Listed below are the calculated density and shear modulus of 17 crystals that contain cadmium. The calculations were done with SevenNet-l3i5+D3(BJ) in SevenNet.

| crystal | density (g/cm³) | shear modulus (GPa) |
|---|---|---|
| Mg4CdO5 (Immm) | 4.696 | 89 |
| MgZnCdO3 (P2_1/m) | 6.383 | 57 |
| ScInCdO4 (R3m) | 5.713 | 35 |
| Mg3CdO4 (P-43m) | 3.967 | 35 |
| In2Cd3SnO8 (Cm) | 6.627 | 25 |
| LiCdN (P2_1/c) | 5.503 | 21 |
| CdPdO3 (Cc) | 6.523 | 17 |
| NaLi5CdBr8 (Immm) | 3.987 | 15 |
| Mg3Cd3Se5S (P3m1) | 4.324 | 14 |
| Mg4Cd3Se3S4 (R3m) | 3.791 | 14 |
| CdSe (zinc blende) | 5.530 | 12 |
| Cd3Hg4Se3S4 (R3m) | 6.557 | 12 |
| CdSe (wurtzite) | 5.520 | 12 |
| Na4Li2CdBr8 (I4/mmm) | 3.740 | 12 |
| InCdAgSe3 (Cc) | 5.628 | 11 |
| InCdAgSe3 (Cm) | 5.627 | 11 |
| Cs3CdCl5 (I4/mcm) | 3.556 | 7 |

The shear modulus ranges from 7 GPa for Cs3CdCl5 to 89 GPa for Mg4CdO5. For these crystals, the shear modulus and the density appear to vary independently of each other. The 6 crystals that contain oxygen have a mean shear modulus of 43 GPa, compared with 13 GPa for the remaining crystals.